## A comparison of band gaps across crystals of space group Amm2

For this report I calculated the band gaps of 14 crystals of space group Amm2, using G0W0@PBE in VASP, and the results are gathered in the table below. All structures had first been relaxed with r2SCAN, and these relaxed structures were then used for the calculations. The mean atomic mass in the table is not a calculated result, as it follows directly from the chemical formula.

| crystal | mean atomic mass (u) | band gap (eV) |
|---|---|---|
| BaCaHf2O6 | 63.0 | 5.44 |
| Li5PS4Cl2 | 22.1 | 4.70 |
| BaHf2PbO6 | 79.8 | 4.50 |
| CaHf2PbO6 | 70.0 | 4.34 |
| Zr3GeO8 | 39.5 | 4.27 |
| NaTaO3 | 50.4 | 3.64 |
| NaNbO3 | 32.8 | 3.57 |
| BaTi2SnO6 | 44.8 | 3.34 |
| MgZn3O4 | 35.6 | 2.80 |
| SnPbO3 | 74.8 | 2.39 |
| Al4AsP3 | 34.5 | 2.07 |
| Al3InAs2P2 | 50.9 | 1.81 |
| Al3InAs4 | 61.9 | 1.74 |
| Sc2AlGaAs4 | 60.8 | 1.36 |

I could not find a clear connection between the mean atomic mass and the band gap in these results. If the table is split into the 4 crystals that contain arsenic and the remainder, the mean band gap is 1.75 eV for the first group and 3.90 eV for the second.

This type of calculation does not establish that every crystal listed can be made. Some of them exist only on paper.